### Crystals of space group Pm-3m: formation energy and volume per atom

For 13 crystals of space group Pm-3m, the formation energy and volume per atom given below were obtained from MACE-MPA-0 calculations carried out in MACE.

```
crystal,formation energy (eV/atom),volume per atom (Å³)
Ga4PN3,0.1906,11.8
ScSn3N4,0.0354,14.0
Mn3SnC,-0.0951,12.4
VFe3N,-0.1646,10.5
Co3RuSi8,-0.4262,13.5
Ti3TlC,-0.4510,15.2
GdB6,-0.4671,10.0
ZrTa3C4,-0.7274,11.6
GdRh3B,-0.7691,15.0
Ca4Te3Se,-1.7443,31.3
Ba4Se3S,-2.0524,36.3
Zr3SnO8,-2.9893,11.4
Hf3GeO8,-2.9961,10.5
```

Within this set, the formation energy gives no useful indication of the volume per atom. Among these crystals, Ba4Se3S has the largest volume per atom (36.3 Å³) and GdB6 the smallest volume per atom (10.0 Å³).